Results on mean nearest-neighbour distance and band gap for crystals of space group Cmc2_1

The table below lists mean nearest-neighbour distance and band gap for 12 crystals of space group Cmc2_1, all calculated at the r2SCAN level with VASP.

| crystal | mean nearest-neighbour distance (Å) | band gap (eV) |
|---|---|---|
| MgZn2TeSe2 | 2.512 | 1.6 |
| Pd2As | 2.504 | 0.0 |
| Mg2ZnSe2S | 2.419 | 3.1 |
| Ag5SbS4 | 2.486 | 1.0 |
| BaSrSnO4 | 2.196 | 3.5 |
| MgCd2Te3 | 2.810 | 1.8 |
| RbKTe3 | 3.146 | 0.8 |
| WAs2 | 2.464 | 0.0 |
| MgCd2TeSe2 | 2.649 | 1.1 |
| Cs2Se3 | 2.868 | 1.1 |
| K2S3 | 2.514 | 1.6 |
| RbKSe3 | 2.787 | 1.0 |

As far as this table goes, knowing the band gap says little about the mean nearest-neighbour distance. At 3.146 Å, the mean nearest-neighbour distance of RbKTe3 is the largest in the set, while BaSrSnO4 comes lowest with 2.196 Å.